# Results for crystals of three elements: effective hole mass and effective electron mass

Using Quantum ESPRESSO 7.5 at the PBE level, we obtain the effective hole mass and effective electron mass of 7 crystals of three elements, listed in the table.

| crystal | hole mass (mₑ) | electron mass (mₑ) |
|---|---|---|
| GaInP2 (R3m) | 0.153 | 0.1 |
| MgMn2O4 (Fddd) | 3.531 | 1.1 |
| Ga2CS (P3m1) | 0.325 | 0.2 |
| SiGeO4 (Pmmm) | 1.357 | 0.3 |
| AgAuF4 (I4/mcm) | 3.226 | 1.7 |
| AgPS3 (C2/m) | 1.281 | 1.4 |
| Zn2CdTe3 (Cm) | 0.189 | 0.1 |

Sorting by effective hole mass, we find that the effective electron mass mostly rises along with it. MgMn2O4 departs from this tendency. Its effective hole mass is larger than that of AgAuF4 (3.531 mₑ against 3.226 mₑ), but its effective electron mass is smaller (1.1 mₑ against 1.7 mₑ).